The following table covers 11 crystals that contain lead and gives their band gaps as calculated with LDA in ABINIT 10.8.3. A prior PBEsol relaxation fixes the structures used here. The formula alone sets the mean atomic mass, so this column is not a calculated result.

| crystal | structure | band gap (eV) | mean atomic mass (u) |
|---|---|---|---|
| Ni3Pb2Se2 | R-3m | 0.0 | 107 |
| HfTiPb2O6 | Pmm2 | 2.3 | 74 |
| TiSnPb2O6 | P4mm | 2.2 | 68 |
| CsPbBr3 | cubic perovskite | 1.4 | 116 |
| BaPbO3 | cubic perovskite | 0.0 | 79 |
| CaTi2PbO6 | P4mm | 2.0 | 44 |
| Ba2TiPbO6 | P4/mmm | 0.7 | 63 |
| CaHf2PbO6 | P4mm | 2.9 | 70 |
| Mg2PbN2 | P-3m1 | 0.0 | 57 |
| SiPbO4 | Cmmm | 0.0 | 50 |
| PbTiO3 | Amm2 | 1.9 | 61 |

Averaged over the 5 crystals that contain titanium, the band gap is 1.8 eV. The other crystals average 0.7 eV. We see no clear trend linking the mean atomic mass to the band gap in these data.